Properties of crystals that contain vanadium: volume per atom and density

Calculations with PBE+D3(BJ) in GPAW supplied the volume per atom and density shown below for 12 crystals that contain vanadium. Unlike the other columns, the mean atomic mass comes from the formula rather than from the calculations.

| crystal | volume per atom (Å³) | density (g/cm³) | mean atomic mass (u) |
|---|---|---|---|
| VInTe3 (P3m1) | 29.37 | 6.202 | 109.7 |
| TaVTe4 (P2/m) | 24.67 | 8.329 | 123.7 |
| ZrHfVSe6 (P3m1) | 22.20 | 6.603 | 88.3 |
| VTeSe (P3m1) | 21.37 | 6.669 | 85.8 |
| VReSe4 (P-6m2) | 18.99 | 8.061 | 92.2 |
| LuVS6 (Pm) | 18.86 | 4.602 | 52.3 |
| VMoTeS3 (P3m1) | 18.27 | 5.615 | 61.8 |
| V3WSe4S4 (P-6m2) | 18.09 | 5.971 | 65.1 |
| V2WMoS8 (P3m1) | 16.94 | 5.214 | 53.2 |
| VReS4 (P-6m2) | 16.19 | 6.246 | 60.9 |
| V2WMoO10 (P-4) | 13.51 | 4.755 | 38.7 |
| V2O5 (Pmmn) | 12.98 | 3.324 | 26.0 |

Of the crystals listed, TaVTe4 has the highest density, at 8.329 g/cm³, and V2O5 the lowest, at 3.324 g/cm³. A higher density generally goes with a higher mean atomic mass in this table, with some exceptions. The tendency does not hold for VTeSe and VInTe3. With a density of 6.669 g/cm³, VTeSe exceeds VInTe3 (6.202 g/cm³), while its mean atomic mass of 85.8 u is lower than the 109.7 u of VInTe3. Its atoms taking up more room (29.37 Å³ per atom against 21.37 Å³), VInTe3 is less dense than VTeSe in spite of being made of heavier atoms. Because density is mean atomic mass divided by volume per atom, the difference in volume decides the matter. The 4 crystals that contain selenium have a mean density of 6.826 g/cm³, against 5.536 g/cm³ for the others.

Calculations of this kind do not show whether all of these crystals can be made, and some exist only on paper.